Crystals that contain oxygen compared by band gaps

VASP calculations at the mBJ level gave the band gaps of 11 crystals that contain oxygen shown in the table. The calculations used crystal structures relaxed with PBE. The mean atomic mass depends only on the formula and is therefore not a calculated result.

| crystal | structure | band gap (eV) | mean atomic mass (u) |
|---|---|---|---|
| CaYAlO4 | I4mm | 5.022 | 31.42 |
| Li2NbSbO6 | R3 | 4.084 | 32.45 |
| VO | R-3m | 2.311 | 33.47 |
| NaLiTaNbO6 | C2 | 4.744 | 39.98 |
| TaAlO4 | Pbcn | 4.586 | 45.32 |
| SrZr2SnO6 | Pmm2 | 3.510 | 48.48 |
| YbNbO4 | Cmmm | 3.120 | 54.99 |
| RbLiTa2O6 | Amm2 | 3.768 | 55.03 |
| RbHg2BO3F2 | R32 | 3.022 | 64.83 |
| Ba2Sn3PbO9 | P4/mmm | 2.366 | 65.47 |
| Pb4BiSb3O14 | R-3m | 1.858 | 73.96 |

The mean atomic mass and the band gap tend to change in opposite directions: crystals with a higher mean atomic mass mostly have a smaller band gap. This does not hold for RbLiTa2O6 and VO: RbLiTa2O6 has the higher mean atomic mass of the two, 55.03 u compared with 33.47 u, while its band gap of 3.768 eV is larger than the 2.311 eV of VO.